Maximum atomic spin moment and density of states near the Fermi level for a set of point defects in crystals that contain ruthenium

Table entries give the maximum atomic spin moment and density of states near the Fermi level for 6 point defects in crystals that contain ruthenium. These values come from r2SCAN calculations carried out in GPAW.

```
crystal    crystal structure   defect  max. spin moment of an atom (μB)  DOS within 0.4 eV of the Fermi level (states/eV per atom)
Sr2ZrRuO6               I4/m  16.7% N                               1.8                                                        0.1
Ba2HfRuO6              Fm-3m  16.7% N                               1.7                                                        0.2
KRu2BiO6                Imm2  16.7% N                               0.3                                                        0.3
SrRuO3                I4/mcm  16.7% N                               0.4                                                        0.3
Y2CoRu3                 R-3m   25% Hf                               1.6                                                        0.9
IrRu3                  P-3m1   25% Fe                               3.0                                                        0.9
```

Knowing the maximum atomic spin moment of a crystal in this table says little about its density of states near the Fermi level. The maximum atomic spin moment ranges from 0.3 μB for KRu2BiO6 with 16.7% N to 3.0 μB for IrRu3 with 25% Fe.